For 16 crystals of space group P-3m1, density and volume per atom as calculated with PBE using the unnamed code. The mean atomic mass is not calculated but taken from the formula.

| crystal | density (g/cm³) | volume per atom (Å³) | mean atomic mass (u) |
|---|---|---|---|
| TiW2N3 | 12.64 | 10.0 | 76 |
| Mg2CdO3 | 5.29 | 10.9 | 35 |
| Cu3F2 | 6.79 | 11.2 | 46 |
| ScTi2O2 | 4.79 | 12.0 | 35 |
| Al2N3 | 2.21 | 14.4 | 19 |
| Mg2Si3N | 2.66 | 15.3 | 24 |
| Li3ZrO | 2.40 | 17.7 | 26 |
| Na3H2 | 1.29 | 18.2 | 14 |
| Al5P2 | 2.42 | 19.3 | 28 |
| Pb3O2 | 10.42 | 20.8 | 131 |
| V2MoSe6 | 5.46 | 22.7 | 75 |
| MgCd2Se3 | 5.92 | 22.7 | 81 |
| PbF2 | 5.85 | 23.2 | 82 |
| LiMg2Sn2 | 3.88 | 25.1 | 59 |
| Ge2Bi2S | 6.03 | 32.8 | 119 |
| SiCl5 | 1.31 | 43.5 | 34 |

On the whole, the higher the mean atomic mass, the higher the density. An exception is PbF2: its mean atomic mass is higher than that of Cu3F2 (82 u against 46 u), yet its density is lower (5.85 g/cm³ against 6.79 g/cm³). PbF2 is less dense than Cu3F2 despite its heavier atoms, because they take up more room: 23.2 Å³ per atom against 11.2 Å³. Likewise, Ge2Bi2S has a higher mean atomic mass than TiW2N3 (119 u against 76 u) but a lower density (6.03 g/cm³ against 12.64 g/cm³). Although its atoms are heavier, Ge2Bi2S has the lower density of the two. Its volume per atom, 32.8 Å³ compared with 10.0 Å³ for TiW2N3, more than offsets the extra mass. Density ranges from 1.29 g/cm³ for Na3H2 to 12.64 g/cm³ for TiW2N3.